The density and mean nearest-neighbour distance shown here for 11 crystals of space group P3m1 were not measured but calculated, with PET-OMat-S as implemented in UPET. The mean atomic mass given in the table was not a result of the calculations but followed directly from the chemical formula.

| crystal | mean atomic mass (u) | density (g/cm³) | mean nearest-neighbour distance (Å) |
|---|---|---|---|
| HfTiMoN3 | 61 | 9.576 | 2.1682 |
| ZrHfTi2Mo8 | 94 | 8.934 | 2.7643 |
| TiNb3C2N2 | 47 | 7.027 | 2.2292 |
| Cd2HgTe3 | 135 | 6.115 | 2.8735 |
| CeZnCuP2 | 66 | 5.909 | 2.5074 |
| LaFeO3 | 49 | 5.695 | 2.1055 |
| GaBiAsP | 96 | 5.587 | 2.5562 |
| YAlBN3 | 28 | 4.059 | 1.7972 |
| Si5Ge3 | 45 | 3.452 | 2.4007 |
| ScAl5N6 | 22 | 3.242 | 1.9210 |
| Ca2AsBr | 59 | 3.025 | 2.9159 |

In most cases, a larger mean nearest-neighbour distance was accompanied by a higher mean atomic mass. A comparison of Ca2AsBr and GaBiAsP gave a contrary result: Ca2AsBr had a larger mean nearest-neighbour distance (2.9159 Å, against 2.5562 Å for GaBiAsP), but its mean atomic mass was lower (59 u, against 96 u). Si5Ge3 and HfTiMoN3 also departed from the tendency: the mean nearest-neighbour distance of Si5Ge3 was larger (2.4007 Å compared with 2.1682 Å), but its mean atomic mass (45 u) was lower than the mean atomic mass of HfTiMoN3 (61 u). For Cd2HgTe3 and Ca2AsBr, the mean nearest-neighbour distance nearly coincided (2.8735 Å against 2.9159 Å), but the mean atomic mass did not (135 u against 59 u).